**Results for crystals of space group P2/m that contain nitrogen: minimum optical phonon frequency, lattice parameter b, Debye temperature and bulk modulus**

This table lists the minimum optical phonon frequency, lattice parameter b, Debye temperature and bulk modulus of 16 crystals of space group P2/m that contain nitrogen. All values were calculated with PET-OMat-S in UPET.

```
crystal	min. optical phonon at Γ (cm⁻¹)	b (Å)	elastic Debye temperature (K)	bulk modulus (GPa)
HfNb2WN4	-243	3.1531	406.5	288
HfW2N3	-234	3.0238	322.8	276
HfTaNb2N4	-184	3.1846	417.1	287
HfTa2N3	-159	3.1610	353.4	283
HfWMo2N4	-127	2.9007	602.2	317
NbMo3N4	-118	2.8701	731.8	332
HfTi2VN4	-65	3.0621	660.6	259
Mg3Zn3N4	30	3.4320	447.8	102
Zr6HfRuN8	64	3.2450	573.2	240
Hf5NbN6	92	3.1995	469.6	256
Zr7HfN8	101	3.2430	581.5	238
ZrHf5N6	103	3.2116	477.0	250
Hf5TiN6	103	3.1843	492.8	250
ZrHf2TiN4	107	3.1834	544.9	244
YSc2InN4	111	3.3099	620.6	173
HfTi5N6	129	3.0509	715.3	263
```

- The lattice parameter b spans a range from 2.8701 Å for NbMo3N4 to 3.4320 Å for Mg3Zn3N4.
- The bulk modulus and the lattice parameter b mostly move in opposite directions here. Where the bulk modulus is higher, the lattice parameter b is usually smaller.
- Compare HfTaNb2N4 with HfTi2VN4. The bulk modulus is 287 GPa for HfTaNb2N4 and 259 GPa for HfTi2VN4. By the tendency, you would expect the opposite of what we find: the lattice parameter b of HfTaNb2N4 is larger, 3.1846 Å against 3.0621 Å.
- The mean lattice parameter b is 3.0259 Å for the 3 crystals that contain tungsten. It is 3.1798 Å for all the others.

In the phonon table, watch for negative numbers. Each one stands for an imaginary frequency. If any appear, the structure is not stable in this form.